Listed here are 8 hydrogen interstitials together with their defect formation energy and maximum shift of a host atom, each obtained from a PET-OMat-S calculation in UPET 0.3.1.

| crystal | crystal structure | defect | defect formation energy (eV) | max. shift of a host atom (Å) |
|---|---|---|---|---|
| GaAl3N4 | Pmc2_1 | H interstitial, cell of 33 atoms | 2.18 | 0.22 |
| SiC | R3m | H interstitial, cell of 41 atoms | 1.98 | 0.16 |
| SiGe | Cc | H interstitial, cell of 37 atoms | 1.21 | 0.46 |
| AlBiO3 | R3c | H interstitial, cell of 41 atoms | 1.09 | 0.22 |
| Ge | P6_3/mmc | H interstitial, cell of 37 atoms | 0.99 | 0.44 |
| Rb2MnS2 | Ibam | H interstitial, cell of 31 atoms | 0.85 | 0.44 |
| GePbC2 | P-4m2 | H interstitial, cell of 33 atoms | 0.71 | 0.22 |
| ZnRuB4 | Pmm2 | H interstitial, cell of 25 atoms | 0.64 | 0.09 |

At 0.46 Å, the maximum shift of a host atom of the H interstitial in SiGe is the largest listed, whereas that of the H interstitial in ZnRuB4, at 0.09 Å, is the smallest. The maximum shift of a host atom and the defect formation energy show no clear relation in this table. The 3 crystals that contain germanium have a mean maximum shift of a host atom of 0.37 Å, while the remaining ones average 0.23 Å.

These are neutral defects, and each energy refers to exchanging atoms with the pure elements.